For 6 crystals of three elements, we calculated the formation energy, elastic constant C11 and transverse speed of sound with AM05, running Quantum ESPRESSO 7.5. Here is what came out.

```
crystal                formation energy (eV/atom)  C11 (GPa)  transverse speed of sound (km/s)
CaLiP (P-62m)                              −1.013       95.0                              4.33
LuYO3 (P3m1)                               −3.552      265.1                              2.38
VFeBi (half-Heusler)                        0.189      269.5                              1.69
VFeP (half-Heusler)                        −0.792      383.9                              4.41
TiCO4 (F-43m)                              −1.987      168.8                              4.11
ZrCoAs (half-Heusler)                      −0.899      304.3                              3.41
```

The transverse speed of sound is highest for VFeP and lowest for VFeBi, with values of 4.41 km/s and 1.69 km/s. The formation energy and the transverse speed of sound don't seem to be connected in any clear way here.